### Calculated density of states near the Fermi level and work function of films that contain germanium

The following table gives the density of states near the Fermi level and work function of 18 films that contain germanium. Every value in it was calculated with HSE06 in the unnamed code. The crystal structures had been relaxed beforehand with a different method, r2SCAN.

```
crystal             crystal structure    film  DOS within 0.2 eV of the Fermi level (states/eV per atom)  work function (eV)
BaMgAgGe2(100)                  I-4m2   9.0 Å                                                      0.352               3.322
BaPdSiGe2(100)                   I4mm   4.5 Å                                                      0.453               3.529
Ni3Ge(311)                 Cu3Au type   4.3 Å                                                      0.407               4.712
BaMg2Ge2(100)                  I4/mmm   6.9 Å                                                      0.417               3.537
Zr6GeBi2(10-10)                 P-62m  19.8 Å                                                      0.459               3.750
YPt2Ge2(110)                   P4/nmm   4.2 Å                                                      0.349               4.126
LaCuAuGe2(100)                  I-4m2   6.4 Å                                                      0.413               3.914
Cu2GeTe3(010)                    Imm2  18.8 Å                                                      0.067               4.800
BaIrGe(100)                    P4/nmm  10.5 Å                                                      0.453               2.526
VMo4Si2Ge(101)                 I4/mcm   4.3 Å                                                      0.406               4.437
Fe2Co3Ge(10-10)                 P-3m1  10.3 Å                                                      0.159               4.281
Zr3Ti3SiGe2(10-10)              P-62m  12.1 Å                                                      0.526               3.454
CaNiGe(100)                    P4/nmm  10.3 Å                                                      0.538               3.251
NbGe2(11-20)                   P6_222   8.2 Å                                                      0.329               4.234
Sc5GeTe4(110)                    I4/m  12.9 Å                                                      0.495               3.159
BaAg2Ge2(100)                  I4/mmm   9.1 Å                                                      0.356               3.560
HfCo4Ge6(001)                   I-42m  12.8 Å                                                      0.291               5.096
MoGeO2(11-20)                    R-3m   5.6 Å                                                      0.217               4.332
```

At one end of the range in work function stands HfCo4Ge6(001) with 5.096 eV, at the other BaIrGe(100) with 2.526 eV. On the whole, crystals with a larger work function have a lower density of states near the Fermi level, though the rule is not strict. I would point to Zr6GeBi2(10-10) and BaMgAgGe2(100) as a case that goes against this. Although Zr6GeBi2(10-10) has the larger work function (3.750 eV, compared with 3.322 eV), its density of states near the Fermi level (0.459 states/eV per atom) is higher than that of BaMgAgGe2(100) (0.352 states/eV per atom). With 4.712 eV and 4.800 eV, Ni3Ge(311) and Cu2GeTe3(010) are almost equal in work function. Their density of states near the Fermi level, however, is 0.407 states/eV per atom and 0.067 states/eV per atom.